## Computed lattice parameter c, formation energy and density of crystals of space group P3

The table lists lattice parameter c, formation energy and density for 8 crystals of space group P3, all calculated with HSE06 in the unnamed plane-wave code.

| crystal | c (Å) | formation energy (eV/atom) | density (g/cm³) |
|---|---|---|---|
| Ba2Sc3GaO8 | 9.4119 | -3.027 | 3.91 |
| Ba2ScAl3O8 | 9.0216 | -3.185 | 3.97 |
| Ba2Al3FeO8 | 8.9506 | -2.893 | 4.18 |
| Ba2Al3GaO8 | 8.9447 | -2.947 | 4.32 |
| Ba2Al3InO8 | 9.0562 | -2.809 | 4.46 |
| Ba2GaFe3O8 | 9.1050 | -2.120 | 4.61 |
| Ba2AlGa3O8 | 9.0618 | -2.510 | 4.82 |
| Ba2GaIn3O8 | 9.3705 | -1.895 | 5.23 |

In formation energy, the table spanned -3.185 eV/atom (Ba2ScAl3O8) to -1.895 eV/atom (Ba2GaIn3O8). In most pairs of crystals, the one with the higher formation energy also had the higher density. The comparison of Ba2Sc3GaO8 with Ba2ScAl3O8 ran the other way. With -3.027 eV/atom against -3.185 eV/atom, Ba2Sc3GaO8 had the higher formation energy, yet its density of 3.91 g/cm³ was lower than the 3.97 g/cm³ of Ba2ScAl3O8. Averaged over the 5 crystals that contain aluminium, the formation energy was -2.869 eV/atom. For the rest it was -2.347 eV/atom.